Single layers that contain sulfur compared by mean nearest-neighbour distance, energy above the bulk and density of states near the Fermi level

SIESTA 5.4.2 calculations with LDA gave the mean nearest-neighbour distance, energy above the bulk and density of states near the Fermi level of the 9 single layers that contain sulfur in the table.

```
crystal    mean nearest-neighbour distance (Å)  energy above the bulk (J/m²)  DOS within 0.2 eV of the Fermi level (states/eV per atom)
ZrSnSe2S2                               2.5661                          0.21                                                      0.197
HfSnSe2S2                               2.5552                          0.26                                                      0.189
GaIn2S4                                 2.4370                          0.28                                                      0.419
Sn2TeSeS2                               2.6578                          0.31                                                      0.202
NbSnSe2S2                               2.5129                          0.35                                                      0.402
VMoS4                                   2.3418                          0.37                                                      0.548
TaMoS4                                  2.4077                          0.39                                                      0.446
TiS2                                    2.3916                          0.40                                                      0.184
ReMo2SeS5                               2.3934                          0.41                                                      0.622
```

The largest mean nearest-neighbour distance belongs to Sn2TeSeS2, at 2.6578 Å, and the smallest mean nearest-neighbour distance to VMoS4, at 2.3418 Å. Sorting by mean nearest-neighbour distance roughly reverses the order by energy above the bulk, with lower energies above the bulk mostly among crystals of larger mean nearest-neighbour distance. The tendency fails for Sn2TeSeS2 compared with HfSnSe2S2. Its mean nearest-neighbour distance is larger (2.6578 Å against 2.5552 Å), but its energy above the bulk is higher (0.31 J/m² against 0.26 J/m²).